The table lists 13 nitrogen vacancies together with their maximum atomic spin moment, gap between filled and empty levels and outward shift of the neighbours, as calculated with r2SCAN in VASP.

```
crystal   crystal structure                                               defect  max. spin moment of an atom (μB)  gap between filled and empty levels (eV)  mean outward shift of neighbours (Å)
Hf3Si3N8                 C2            N vacancy (site 3 of 4), cell of 27 atoms                               0.3                                     0.414                                -0.112
Ge3N4                  P31c            N vacancy (site 2 of 4), cell of 27 atoms                               0.1                                     0.000                                -0.086
Si5GeN8                 I-4  N vacancy (next to 1 Ge and 2 Si), cell of 27 atoms                               0.2                                     0.803                                -0.083
Si2GeN4                  P1           N vacancy (site 8 of 16), cell of 27 atoms                               0.2                                     1.044                                -0.080
Si2N2O               Cmc2_1                          N vacancy, cell of 29 atoms                               0.2                                     1.359                                -0.075
Si3Ge3N8                 P3            N vacancy (site 6 of 8), cell of 27 atoms                               0.1                                     0.000                                -0.060
GaAlN2                   Cm            N vacancy (site 3 of 6), cell of 35 atoms                               0.2                                     0.324                                -0.039
Al2GaN3                  Cm            N vacancy (site 3 of 6), cell of 35 atoms                               0.2                                     0.303                                -0.028
ScAl5N6                  R3            N vacancy (site 1 of 4), cell of 23 atoms                               0.1                                     0.000                                -0.026
AlN             zinc blende                          N vacancy, cell of 53 atoms                               0.0                                     0.000                                -0.002
Al3InN4               P-43m                          N vacancy, cell of 31 atoms                               0.1                                     0.000                                -0.001
AlGaB2N4               Amm2            N vacancy (next to 2 B), cell of 31 atoms                               0.2                                     0.785                                 0.245
AlBN2                   R3m            N vacancy (next to 1 B), cell of 27 atoms                               0.2                                     1.033                                 0.553
```

Splitting the table, we find a mean gap between filled and empty levels of 0.724 eV for the 5 crystals that contain silicon and 0.306 eV for the others. On the whole, the gap between filled and empty levels follows the maximum atomic spin moment upward, although some crystals may not fit the trend. The N vacancy in Hf3Si3N8 and the N vacancy in Si2GeN4 go against this. The maximum atomic spin moment of the N vacancy in Hf3Si3N8 is larger (0.3 μB versus 0.2 μB), but its gap between filled and empty levels, 0.414 eV, is smaller than the 1.044 eV of the N vacancy in Si2GeN4.